This table collects PBE0@PBE results for the electron affinity, minimum direct gap and ionisation energy of 17 films with (11-20) faces. I performed the calculations with GPAW. For the crystal structures, I relied on a prior relaxation performed with r2SCAN.

| crystal | crystal structure | film | electron affinity (eV) | minimum direct gap (eV) | ionisation energy (eV) |
|---|---|---|---|---|---|
| Zn2CdSe3(11-20) | P3m1 | 8.2 Å | 3.47 | 3.3 | 6.8 |
| KNO3(11-20) | R3m | 8.3 Å | 1.88 | 6.1 | 7.9 |
| KBiS2(11-20) | R-3m | 6.1 Å | 2.93 | 2.0 | 5.0 |
| ZrSiC2(11-20) | R3m | 9.9 Å | 2.19 | 2.3 | 4.3 |
| GeSnSeS(11-20) | R3m | 8.0 Å | 3.37 | 2.3 | 5.4 |
| Ga3AlAs4(11-20) | P3m1 | 10.0 Å | 3.32 | 2.7 | 5.9 |
| ZnCdTe2(11-20) | P3m1 | 11.0 Å | 3.13 | 3.0 | 6.1 |
| Ba2TlPCl2(11-20) | P-6m2 | 8.9 Å | 1.70 | 1.9 | 3.6 |
| Al2InBP4(11-20) | P3m1 | 3.8 Å | 3.22 | 2.7 | 5.9 |
| Al2O3(11-20) | R3m | 10.6 Å | 2.46 | 6.1 | 8.4 |
| CaCd2P2(11-20) | P-3m1 | 6.5 Å | 3.43 | 1.7 | 5.2 |
| NaSnP(11-20) | P6_3mc | 3.9 Å | 2.46 | 2.1 | 4.5 |
| Al2GaAs3(11-20) | P3m1 | 10.1 Å | 3.87 | 2.4 | 6.0 |
| Cs2O(11-20) | R-3m | 10.3 Å | 0.94 | 2.8 | 3.7 |
| KInS2(11-20) | R-3m | 5.9 Å | 2.25 | 3.5 | 5.7 |
| Cd2TeSe(11-20) | P3m1 | 4.5 Å | 2.99 | 3.6 | 6.6 |
| CdTe(11-20) | wurtzite | 9.2 Å | 3.27 | 3.0 | 6.2 |

Crystals with a larger minimum direct gap tend to have a higher ionisation energy as well. Compare Cs2O(11-20) and GeSnSeS(11-20). The minimum direct gap of Cs2O(11-20) is larger (2.8 eV against 2.3 eV), but its ionisation energy is lower (3.7 eV against 5.4 eV), contrary to the tendency. Averaged over the 3 crystals that contain oxygen, the minimum direct gap is 5.0 eV. The remaining crystals average 2.6 eV.